## Crystals that contain gallium: mean nearest-neighbour distances

We calculated the mean nearest-neighbour distances of 9 crystals that contain gallium. The method was PET-MAD-S 1.6, and the program was UPET 0.3.1. The mean atomic mass is given for reference. It is obtained from the formula, not from the calculations.

| crystal | structure | mean atomic mass (u) | mean nearest-neighbour distance (Å) |
|---|---|---|---|
| MgGaInO4 | R3m | 38.98 | 1.984 |
| GaIn2As3 | I-4m2 | 87.35 | 2.561 |
| ScGa2BN4 | P3m1 | 31.41 | 1.820 |
| Sc2AlGaSiO8 | Cm | 26.36 | 1.862 |
| GaGeBiTe4 | I-4m2 | 123.10 | 2.934 |
| Ga4InAs4N | R3m | 70.74 | 2.317 |
| GaAlN2 | Pmn2_1 | 31.18 | 1.901 |
| Ga2In2Bi3P | Pmm2 | 128.38 | 2.632 |
| ScAlGaInN4 | Imma | 39.06 | 2.127 |

Crystals with a higher mean atomic mass tend to have a larger mean nearest-neighbour distance. The trend is not strict. An example against the trend is ScGa2BN4. Its mean atomic mass of 31.41 u exceeds the 26.36 u of Sc2AlGaSiO8. Its mean nearest-neighbour distance of 1.820 Å is nonetheless smaller than that of Sc2AlGaSiO8, which is 1.862 Å. Of all crystals listed, GaGeBiTe4 has the largest mean nearest-neighbour distance (2.934 Å). ScGa2BN4 has the smallest mean nearest-neighbour distance (1.820 Å).